# Formation energy, density of states near the Fermi level and Fermi velocity of crystals of space group P3m1 that contain chlorine

Listed below are 9 crystals of space group P3m1 that contain chlorine. Their formation energy, density of states near the Fermi level and Fermi velocity were calculated in VASP with PBEsol. Mean atomic mass comes from the formula alone.

<table>
<tr><th>crystal</th><th>formation energy (eV/atom)</th><th>mean atomic mass (u)</th><th>DOS within 0.2 eV of the Fermi level (states/eV per atom)</th><th>mean Fermi velocity (×10⁵ m/s)</th></tr>
<tr><td>Ni2PCl</td><td>−0.18</td><td>46.0</td><td>0.923</td><td>1.384</td></tr>
<tr><td>Co2NCl</td><td>−0.02</td><td>41.8</td><td>0.979</td><td>1.458</td></tr>
<tr><td>AgHgBrCl</td><td>−0.23</td><td>106.0</td><td>0.878</td><td>1.575</td></tr>
<tr><td>FeNiSbCl</td><td>0.09</td><td>67.9</td><td>0.649</td><td>1.795</td></tr>
<tr><td>Cu2NCl</td><td>0.26</td><td>44.1</td><td>0.932</td><td>2.211</td></tr>
<tr><td>Fe2NCl</td><td>−0.18</td><td>40.3</td><td>0.694</td><td>2.252</td></tr>
<tr><td>Ni2NCl</td><td>0.05</td><td>41.7</td><td>0.779</td><td>2.480</td></tr>
<tr><td>MgCoAsCl</td><td>−0.04</td><td>48.4</td><td>0.767</td><td>2.688</td></tr>
<tr><td>Hg2AsCl</td><td>−0.10</td><td>127.9</td><td>0.278</td><td>6.781</td></tr>
</table>

Fermi velocity is highest for Hg2AsCl (6.781 ×10⁵ m/s) and lowest for Ni2PCl (1.384 ×10⁵ m/s). Crystals with a higher Fermi velocity mostly have a lower density of states near the Fermi level. For Ni2NCl the Fermi velocity is higher than for FeNiSbCl (2.480 ×10⁵ m/s, 1.795 ×10⁵ m/s), but the density of states near the Fermi level is higher (0.779 states/eV per atom, 0.649 states/eV per atom).